The table lists the defect formation energy, outward shift of the neighbours, maximum shift of a host atom and density of states near the Fermi level of 10 point defects in crystals that contain hafnium, which we calculate with PBEsol in VASP.

```
crystal     crystal structure                                               defect  defect formation energy (eV)  mean outward shift of neighbours (Å)  max. shift of a host atom (Å)  DOS within 0.4 eV of the Fermi level (states/eV per atom)
HfRuP                   P-62m  P vacancy (next to 6 Hf and 3 Ru), cell of 26 atoms                          4.33                                -0.076                            0.2                                                       0.49
Zr3HfC4                P4/mmm           Zr vacancy (site 2 of 2), cell of 31 atoms                          9.47                                 0.089                            0.1                                                       0.25
HfAl2                P6_3/mmc                         Hf vacancy, cell of 35 atoms                          3.04                                 0.012                            0.1                                                       0.36
Hf                        fcc                         Hf vacancy, cell of 26 atoms                          2.17                                 0.052                            0.1                                                       1.33
Ba3Sc2HfO9              P-3m1                  Hf-on-Sc antisite, cell of 30 atoms                         -3.09                                -0.020                            0.0                                                       0.71
Hf3TiC4                  Pmmm    Ti-on-Hf antisite (site 2 of 2), cell of 32 atoms                          0.43                                -0.039                            0.0                                                       0.15
ZrHf2CN2                 P3m1                  Hf-on-Zr antisite, cell of 24 atoms                         -0.09                                -0.022                            0.0                                                       0.28
HfTaNbC3                 P3m1                  Hf-on-Nb antisite, cell of 24 atoms                         -0.85                                 0.020                            0.0                                                       0.28
Hf2Ti2C3N                 R3m                    C-on-N antisite, cell of 32 atoms                          2.10                                -0.011                            0.0                                                       0.18
Zr3Hf                   P-6m2                  Zr-on-Hf antisite, cell of 36 atoms                          0.00                                 0.010                            0.0                                                       1.04
```

In most cases, a larger maximum shift of a host atom goes with a higher defect formation energy. The tendency does not hold for the P vacancy in HfRuP and the Zr vacancy in Zr3HfC4. Although the P vacancy in HfRuP has the larger maximum shift of a host atom of the two, 0.2 Å against 0.1 Å, its defect formation energy of 4.33 eV is lower than the 9.47 eV of the Zr vacancy in Zr3HfC4. The Zr vacancy in Zr3HfC4 has the highest defect formation energy in the table, 9.47 eV, and the Hf-on-Sc antisite in Ba3Sc2HfO9 has the lowest defect formation energy, -3.09 eV.

The defects carry no charge, and the energies assume exchange of atoms with the pure elements.